For 9 crystals that contain boron, the table gives the minimum direct gaps. These values come from calculations with HSE06@PBE, carried out in GPAW. For the structures themselves we relied on a previous relaxation with rev-vdW-DF2. The mean atomic mass in the table is taken from the formula rather than from the calculations.

```
crystal,structure,minimum direct gap (eV),mean atomic mass (u)
AlB5As6,Pm,1.395,44.21
GaB3PN3,Pmm2,2.643,21.89
B6SbN5,R32,1.593,21.39
InB7N8,Cmm2,4.120,18.91
AlB3P2N2,Cm,1.663,18.67
Al2B3PN4,Cm,1.953,17.34
B6PN5,R32,2.800,13.82
BN,Fmm2,5.918,12.41
BN,P-6m2,5.832,12.41
```

The largest minimum direct gap in the table belongs to BN (Fmm2), at 5.918 eV, and the smallest to AlB5As6, at 1.395 eV. If we compare the minimum direct gap with the mean atomic mass, the one generally rises as the other falls, though not in every case. GaB3PN3 does not fit this tendency: its minimum direct gap is larger than that of AlB3P2N2 (2.643 eV against 1.663 eV), yet its mean atomic mass is higher (21.89 u against 18.67 u). The 3 crystals that contain aluminium have a mean minimum direct gap of 1.670 eV, the others one of 3.818 eV.